Films with (110) faces and their ionisation energy and electron affinity

The table lists the ionisation energy and electron affinity of 11 films with (110) faces, as calculated with r2SCAN+rVV10 in VASP. Prior to these calculations, the structures were relaxed with PBEsol.

```
crystal,crystal structure,film,ionisation energy (eV),electron affinity (eV)
NbP(110),I4_1md,8.2 Å,4.01,3.951
AlSb(110),zinc blende,8.7 Å,5.12,4.216
InSb(110),zinc blende,4.6 Å,4.98,3.698
InAs(110),–,"9 Å, As at the surface",5.16,4.001
RbH(110),rock salt,12.6 Å,3.32,0.545
MgO(110),rock salt,8.9 Å,4.89,2.327
Hg2TeSe(110),Pmc2_1,11.6 Å,5.25,4.682
Cd2SeS(110),P4/mmm,8.3 Å,5.25,5.173
SiGe(110),zinc blende,"3.9 Å, H-capped",5.14,2.726
GaBi(110),zinc blende,4.5 Å,4.55,3.770
PbTe(110),rock salt,18.2 Å,4.86,3.959
```

A general tendency is observed for the electron affinity and the ionisation energy to rise together. The tendency is not followed by PbTe(110) and SiGe(110). Although the electron affinity of PbTe(110) is larger (3.959 eV against 2.726 eV), its ionisation energy is lower than that of SiGe(110) (4.86 eV against 5.14 eV). NbP(110) and PbTe(110) are nearly alike in electron affinity (3.951 eV and 3.959 eV) yet differ clearly in ionisation energy (4.01 eV and 4.86 eV). Values of electron affinity extend from 0.545 eV, calculated for RbH(110), up to 5.173 eV, calculated for Cd2SeS(110).